Films with (001) faces and their electron affinity and minimum direct gap

Below, the table shows the electron affinity and minimum direct gap of 10 films with (001) faces, as we calculate them with PBE+D3(BJ) in GPAW. For the geometry, we rely on a prior relaxation with PBEsol.

| crystal | crystal structure | film | electron affinity (eV) | minimum direct gap (eV) |
|---|---|---|---|---|
| Na2CdSnS4(001) | I-42m | 13.1 Å | 5.44 | 0.75 |
| SiO2(001) | P4_12_12 | 7.0 Å | 4.40 | 3.66 |
| GaInO3(001) | C2/m | 11.8 Å | 5.96 | 0.60 |
| CaBr2(001) | Pnnm | 10.8 Å | 2.02 | 4.30 |
| LiSbS2(001) | C2/c | 8.2 Å | 3.88 | 0.45 |
| GeSnO4(001) | P2_1/c | 9.8 Å | 6.62 | 0.92 |
| NaPF6(001) | Fm-3m | 3.9 Å | 2.02 | 7.11 |
| LiF(001) | rock salt | 10.0 Å | 0.80 | 6.93 |
| GeO2(001) | rutile | 11.6 Å | 6.15 | 0.53 |
| SiGeO4(001) | P2_1/c | 9.4 Å | 4.46 | 2.49 |

- As a rule, the table shows a smaller electron affinity for crystals whose minimum direct gap is larger.
- GeSnO4(001) does not follow this trend. Its minimum direct gap is larger than that of LiSbS2(001) (0.92 eV against 0.45 eV), but its electron affinity is larger (6.62 eV against 3.88 eV).
- Of all the crystals here, NaPF6(001) shows the largest minimum direct gap, at 7.11 eV, while LiSbS2(001) shows the smallest minimum direct gap, at 0.45 eV.